## Band gap, electron affinity and ionisation energy of films that contain silicon

The band gap, electron affinity and ionisation energy reported here for 12 films that contain silicon are calculated values. I obtained them with HSE06@PBE, as implemented in GPAW, and list them in the table. For the geometries, I used structures relaxed beforehand with a different method, PBE.

\begin{tabular}{lrrrrr}
\hline
crystal & crystal structure & film & band gap (eV) & electron affinity (eV) & ionisation energy (eV) \\
\hline
Si2Sn(010) & Imm2 & 18.6 Å, H-capped & 1.025 & 3.689 & 4.7 \\
SiGe2(100) & C2/m & 6.0 Å, H-capped & 2.110 & 2.841 & 5.0 \\
SiGe4(001) & C2/m & 16.5 Å, H-capped & 1.411 & 3.491 & 4.9 \\
ZnSiN2(100) & Pna2\_1 & 13.2 Å & 3.396 & 3.135 & 6.5 \\
HfSiC2(11-20) & P6\_3mc & 8.3 Å & 1.833 & 2.404 & 4.2 \\
SnSiO4(100) & P-42\_1m & 6.8 Å & 3.703 & 5.352 & 9.1 \\
SiC(110) & zinc blende & 4.6 Å, H-capped & 3.724 & 2.151 & 5.9 \\
MgSiN2(100) & Pna2\_1 & 10.6 Å & 3.415 & 2.274 & 5.7 \\
Si3GeC2(110) & C222\_1 & 13.7 Å & 1.174 & 3.858 & 5.0 \\
Si2CN4(100) & Aea2 & 13.8 Å & 5.138 & 2.327 & 7.5 \\
Si2Ge(001) & C2/m & 4.5 Å, H-capped & 2.496 & 2.979 & 5.5 \\
SiO2(010) & Cc & 4.4 Å & 7.274 & 2.396 & 9.7 \\
\hline
\end{tabular}

Crystals with a larger band gap tend to have a higher ionisation energy as well, although the trend is not strict. The trend breaks down for HfSiC2(11-20) relative to Si3GeC2(110). Its band gap is larger, at 1.833 eV against 1.174 eV, but its ionisation energy is lower, at 4.2 eV against 5.0 eV.